## The Poisson's ratio, Young's modulus and density of crystals that contain selenium

I used CP2K with LDA to calculate the Poisson's ratio, Young's modulus and density for 14 crystals that contain selenium. The table gives the values I obtained.

| crystal | Poisson's ratio | Young's modulus (GPa) | density (g/cm³) |
|---|---|---|---|
| Ga4SeS3 (Cm) | 0.239 | 57.2 | 4.414 |
| Cd4Te3Se (Amm2) | 0.354 | 41.4 | 5.914 |
| Se3S (Im-3m) | 0.403 | 52.1 | 5.550 |
| GaInSe3 (R32) | 0.377 | 53.9 | 6.098 |
| SnSe2 (CdI2 type) | 0.269 | 52.4 | 6.202 |
| GeSn2Se6 (P-31m) | 0.273 | 52.3 | 6.069 |
| Pb3SeS2 (I4/mmm) | 0.261 | 90.0 | 8.351 |
| Ca2TeSe (P4/mmm) | 0.227 | 81.0 | 4.323 |
| HgSnTeSe (Pm) | 0.347 | 42.7 | 8.215 |
| SbAsSe3 (R3m) | 0.231 | 80.3 | 6.110 |
| GaAgSe2 (I-42d) | 0.361 | 55.7 | 5.859 |
| Sb2TeSeS (P2/m) | 0.243 | 72.0 | 6.070 |
| Ge2Sn4Te3Se3 (P2/m) | 0.226 | 92.3 | 6.470 |
| Zn4Te3Se (Pmm2) | 0.298 | 71.0 | 5.799 |

Of all the crystals in the table, Se3S has the highest Poisson's ratio (0.403) and Ge2Sn4Te3Se3 the lowest (0.226). The Young's modulus and the Poisson's ratio mostly move in opposite directions: when the Young's modulus is higher, the Poisson's ratio is usually lower. An example that breaks the pattern is GaInSe3 compared with HgSnTeSe. Its Young's modulus (53.9 GPa) is higher than that of HgSnTeSe (42.7 GPa), and still its Poisson's ratio (0.377) is higher than the 0.347 of HgSnTeSe. The comparison of GaAgSe2 with GeSn2Se6 breaks the tendency too: GaAgSe2 has a higher Young's modulus, 55.7 GPa rather than 52.3 GPa, but a Poisson's ratio that is higher, 0.361 rather than 0.273. The Young's modulus is almost equal for Se3S (52.1 GPa) and GeSn2Se6 (52.3 GPa). Their Poisson's ratio, however, differs clearly: 0.403 for Se3S and 0.273 for GeSn2Se6.

With LDA, calculated volumes tend to be slightly too small, so the densities come out slightly too high.